**Summary of distance to the site's neighbours and change in volume per atom for point defects in crystals that contain tellurium**

We calculated the distance to the site's neighbours and change in volume per atom of 10 point defects in crystals that contain tellurium with PET-OMat-S+D3(BJ), using UPET, and the results are given below.

| crystal | crystal structure | defect | mean distance to neighbours (Å) | change in volume (%) |
|---|---|---|---|---|
| ZnCdTe2 | P3m1 | 12.5% As | 2.476 | -3.06 |
| W4TeSe4S3 | P3m1 | As-doped, cell of 36 atoms | 2.563 | -0.15 |
| W2TeSe3 | P3m1 | Bi-doped, cell of 24 atoms | 2.872 | 0.45 |
| ZnCd5Te5S | P3m1 | In-doped, cell of 36 atoms | 2.744 | 0.71 |
| In8Te2Se3S3 | P3m1 | 4.17% Pb | 2.867 | 0.62 |
| Ga4TeSe3 | P3m1 | 16.7% Cl | 2.706 | -1.72 |
| Bi3Te2Se | P3m1 | P-doped, cell of 36 atoms | 2.791 | -1.41 |
| CdTe | zinc blende | Gd-doped, cell of 32 atoms | 2.996 | 1.78 |
| Al4TeSeS2 | P3m1 | 25% Zn | 2.344 | -0.90 |
| CaMg5Te6 | Cm | 10% Ga | 2.803 | -0.11 |

Of all entries, the distance to the site's neighbours was largest for Gd-doped CdTe (2.996 Å) and smallest for Al4TeSeS2 with 25% Zn (2.344 Å). As a tendency, crystals with a larger distance to the site's neighbours also showed a larger change in volume per atom. Bi-doped W2TeSe3 and In-doped ZnCd5Te5S went against this. Bi-doped W2TeSe3 had the larger distance to the site's neighbours, 2.872 Å against 2.744 Å, but its change in volume per atom, 0.45 %, was smaller than the 0.71 % of In-doped ZnCd5Te5S.